The table lists the minimum direct gaps of 8 crystals of space group Pnnm. The values were calculated with HSE06 in VASP. The geometries come from an earlier relaxation with PBEsol. The column for mean atomic mass is taken from the formula of each crystal. It is not a calculated result.

```
crystal	minimum direct gap (eV)	mean atomic mass (u)
RuS2	2.192	55.06
RuP2	1.796	54.34
MgCl2	6.409	31.74
FeS2	2.740	39.99
FeP2	1.813	39.26
SrCl2	6.759	52.84
CaCl2	7.102	36.99
OsAs2	1.646	113.36
```

Among these crystals, the minimum direct gap is largest for CaCl2 and smallest for OsAs2. The values are 7.102 eV and 1.646 eV. Crystals with a larger minimum direct gap mostly have a lower mean atomic mass. SrCl2 and FeP2 are an exception. SrCl2 has the larger minimum direct gap (6.759 eV against 1.813 eV). Yet its mean atomic mass is higher, at 52.84 u against 39.26 u. Going down the group gives the series MgCl2 6.409 eV, CaCl2 7.102 eV, SrCl2 6.759 eV. The minimum direct gap goes up at some steps and down at others. The table holds 3 crystals that contain chlorine. The mean minimum direct gap is 6.757 eV for these and 2.037 eV for the rest.